Results for crystals of space group C2/m: band gap, Young's modulus, bulk modulus and Poisson's ratio

We consider 18 crystals of space group C2/m. Their band gap, Young's modulus, bulk modulus and Poisson's ratio were computed in the unnamed plane-wave code at the PBE+D3(BJ) level and are listed below.

```
crystal,band gap (eV),Young's modulus (GPa),bulk modulus (GPa),Poisson's ratio
Ba2LaNbO6,3.166,115.1,124,0.345
HfTaSi2O8,0.000,78.9,63,0.291
HfPt3Te8,0.000,60.5,54,0.312
MgCdH4O4,2.473,77.2,51,0.249
HfPtS4,0.417,52.0,38,0.273
Ti2Cd2P3Cl3,0.307,44.6,38,0.304
ZrHf2Se2S4,0.530,64.8,37,0.209
Hf3SnSe2S6,0.000,56.3,37,0.244
Zr3Se4S2,0.200,64.1,37,0.208
InS,0.734,50.7,37,0.269
HfSnSeS3,0.000,53.1,36,0.253
Sb4Te3S3,0.000,50.5,35,0.259
HfSn3Se2S6,0.390,52.9,35,0.245
As2Se3,0.521,60.8,34,0.200
La2GeI2,0.323,35.0,24,0.259
LiAsF4,2.646,34.1,24,0.259
CaMg3Cl8,5.270,28.8,20,0.262
MgCdI4,2.244,24.3,18,0.270
```

The table gives no sign of a clear link between the band gap and the bulk modulus.